Change in volume per atom and maximum gap near the Fermi level calculated for point defects in crystals that contain tellurium

Calculated values of the change in volume per atom and maximum gap near the Fermi level are reported for 17 point defects in crystals that contain tellurium. VASP was used throughout, with r2SCAN as the method.

\begin{tabular}{lrrrr}
\hline
crystal & crystal structure & defect & change in volume (\%) & max. gap near the Fermi level (eV) \\
\hline
Cd3Hg2Te5 & R3m & Bi-doped, cell of 30 atoms & 2.426 & 0.33 \\
Mg3ZnTe4 & P-43m & I-doped, cell of 32 atoms & 1.471 & 2.34 \\
MgCdHgTe3 & P3m1 & Na-doped, cell of 24 atoms & 1.157 & 0.74 \\
CdPb4Te5 & I4/m & I-doped, cell of 40 atoms & 0.693 & 0.34 \\
In3AgP2Te2 & P-4m2 & 12.5\% Ge & 0.465 & 0.32 \\
Sr4Te3S & Pm-3m & K-doped, cell of 32 atoms & 0.355 & 2.37 \\
HgZnTe2 & I-42d & Bi-doped, cell of 32 atoms & 0.351 & 0.30 \\
LiGaTe2 & I-42d & Al-doped, cell of 40 atoms & 0.018 & 2.06 \\
SnPb4Te5 & R-3m & Bi-doped, cell of 30 atoms & -0.275 & 0.68 \\
ZnCdHgTe3 & P3m1 & Al-doped, cell of 24 atoms & -0.282 & 0.49 \\
ZnCu2SiTe4 & I-42m & Sb-doped, cell of 32 atoms & -0.313 & 0.28 \\
Cd3Te2Se & P3m1 & As-doped, cell of 36 atoms & -0.318 & 0.78 \\
Cd4Te3Se & R3m & P-doped, cell of 32 atoms & -1.000 & 0.98 \\
MgPbTeSe & R3m & Ga-doped, cell of 28 atoms & -1.240 & 0.60 \\
Te5Se & C2 & Cl-doped, cell of 36 atoms & -1.401 & 0.27 \\
ZnTe & zinc blende & As-doped, cell of 32 atoms & -1.801 & 1.79 \\
CdTe & zinc blende & S-doped, cell of 32 atoms & -1.949 & 1.11 \\
\hline
\end{tabular}

The largest maximum gap near the Fermi level in the table is found for K-doped Sr4Te3S (2.37 eV), and the smallest for Cl-doped Te5Se (0.27 eV). When the change in volume per atom is compared with the maximum gap near the Fermi level, no clear pattern emerges.